### Surface energy, band gap and mean nearest-neighbour distance across films with (100) faces

The rows hold 8 films with (100) faces. Their surface energy, band gap and mean nearest-neighbour distance are calculated values, obtained with PBE in the unnamed code.

```json
[
  {"crystal": "SnSiO4(100)", "crystal structure": "P-42_1m", "film": "4.5 Å", "surface energy (J/m²)": 0.222, "band gap (eV)": 2.573, "mean nearest-neighbour distance (Å)": 1.700},
  {"crystal": "Ta2O5(100)", "crystal structure": "Cmmm", "film": "5.8 Å", "surface energy (J/m²)": 0.627, "band gap (eV)": 2.317, "mean nearest-neighbour distance (Å)": 1.925},
  {"crystal": "SrCaTi2O6(100)", "crystal structure": "I-42m", "film": "8.2 Å", "surface energy (J/m²)": 0.883, "band gap (eV)": 2.431, "mean nearest-neighbour distance (Å)": 1.997},
  {"crystal": "Al4GaP5(100)", "crystal structure": "Imm2", "film": "7.8 Å", "surface energy (J/m²)": 0.866, "band gap (eV)": 1.452, "mean nearest-neighbour distance (Å)": 2.348},
  {"crystal": "Ga3As2P(100)", "crystal structure": "I-4m2", "film": "6.0 Å", "surface energy (J/m²)": 0.658, "band gap (eV)": 0.341, "mean nearest-neighbour distance (Å)": 2.427},
  {"crystal": "Li3AgBrCl3(100)", "crystal structure": "I4mm", "film": "7.8 Å", "surface energy (J/m²)": 0.123, "band gap (eV)": 2.774, "mean nearest-neighbour distance (Å)": 2.470},
  {"crystal": "ZrTiSi3Ge(100)", "crystal structure": "C2", "film": "10.9 Å", "surface energy (J/m²)": 1.500, "band gap (eV)": 0.000, "mean nearest-neighbour distance (Å)": 2.558},
  {"crystal": "TaMo(100)", "crystal structure": "Cmmm", "film": "6.5 Å", "surface energy (J/m²)": 3.319, "band gap (eV)": 0.000, "mean nearest-neighbour distance (Å)": 2.651}
]
```

Crystals with a higher surface energy tend to have a smaller band gap. SrCaTi2O6(100) breaks the tendency. With 0.883 J/m², its surface energy is higher than the 0.658 J/m² of Ga3As2P(100). Its band gap of 2.431 eV is larger than the 0.341 eV of Ga3As2P(100).